The table below lists the calculated effective electron mass, mean nearest-neighbour distance and band gap of 9 crystals that contain gallium. All values were obtained with r2SCAN in the unnamed plane-wave code.

```
crystal      structure  electron mass (mₑ)  mean nearest-neighbour distance (Å)  band gap (eV)
AlGa4Sb5           R3m               0.035                                 2.66            0.5
GaCd2AgSe4       I-42m               0.095                                 2.51            0.9
Sc4AlGaAs6        P3m1               0.147                                 2.55            1.2
Ga2HgS4          P-42m               0.183                                 2.33            1.7
Al2GaInN4        P-6m2               0.191                                 1.99            1.8
Y3Ga2InN6         P3m1               0.207                                 2.09            1.2
AlGa2N3           C2/m               0.249                                 2.06            1.5
TaNb3Ga4O16      I-42m               0.584                                 1.97            2.2
ScGaP2O8           P-4               0.667                                 1.59            5.7
```

As a rule, though not without exceptions, a larger mean nearest-neighbour distance goes along with a smaller band gap in this set. The trend does not hold for Sc4AlGaAs6 and GaCd2AgSe4. Although the mean nearest-neighbour distance of Sc4AlGaAs6, 2.55 Å, is larger than that of GaCd2AgSe4, 2.51 Å, its band gap is larger, at 1.2 eV against 0.9 eV. The largest band gap in the table belongs to ScGaP2O8 (5.7 eV), and the smallest belongs to AlGa4Sb5 (0.5 eV).